We calculate the lattice parameter c, minimum direct gap and mean nearest-neighbour distance of 7 crystals of space group I4/mmm that contain chlorine with rev-vdW-DF2 in CP2K, and the following table reports the results.

| crystal | c (Å) | minimum direct gap (eV) | mean nearest-neighbour distance (Å) |
|---|---|---|---|
| Cs2GeSnBr2Cl4 | 11.45 | 0.68 | 2.94 |
| Cs2BaSnBr2Cl4 | 12.27 | 3.26 | 3.13 |
| InCl | 14.13 | 1.61 | 2.90 |
| Cs2SnPbBr2Cl4 | 11.90 | 1.18 | 3.08 |
| Cs2CdSnBr2Cl4 | 11.44 | 2.40 | 2.93 |
| HgCl | 11.16 | 2.73 | 2.49 |
| LiCl | 12.99 | 5.56 | 2.48 |

- The lattice parameter c does not follow the minimum direct gap in any evident way here.
- If we separate the 4 crystals that contain bromine from the rest, their mean lattice parameter c is 11.77 Å, against 12.76 Å for the remainder.
- The lattice parameter c spans a range from 11.16 Å for HgCl to 14.13 Å for InCl.